## Calculated density and formation energy for crystals that contain hafnium

For 14 crystals that contain hafnium we have calculated the density and formation energy with PET-OMat-S, using UPET 0.3.1, and the results are collected in the following table.

| crystal | structure | density (g/cm³) | formation energy (eV/atom) |
|---|---|---|---|
| CaHfMn4Si4 | C2/m | 6.08 | −0.500 |
| Hf3Nb2N5 | R-3m | 11.51 | −1.463 |
| ZrHfAl6 | I4mm | 5.18 | −0.428 |
| HfTaCN | R3m | 13.88 | −1.168 |
| ZrHfNb2N4 | Pmm2 | 9.31 | −1.411 |
| Zr2HfNi3 | Amm2 | 9.00 | −0.491 |
| ZrHfAl3C4 | P-6m2 | 6.14 | −0.534 |
| ZrHfH4 | C2/m | 8.48 | −0.551 |
| HfTiSi2Ge2 | F222 | 7.30 | −0.429 |
| Hf2VC3 | Immm | 10.77 | −0.728 |
| Hf2TiMoN4 | P4mm | 10.59 | −1.404 |
| HfSi2Ge2C | P3m1 | 6.53 | 0.178 |
| Hf3Cr3CN5 | P3m1 | 10.30 | −0.991 |
| ScHfCo2 | Heusler | 9.14 | −0.401 |

Of the crystals in the table, HfTaCN has the highest density, 13.88 g/cm³, and ZrHfAl6 the lowest, 5.18 g/cm³. We can see a general tendency here: where the formation energy is higher, the density is mostly lower. ScHfCo2 is one case that doesn't fit. Its formation energy of −0.401 eV/atom is higher than the −0.534 eV/atom of ZrHfAl3C4. Its density of 9.14 g/cm³ is higher than the 6.14 g/cm³ of ZrHfAl3C4.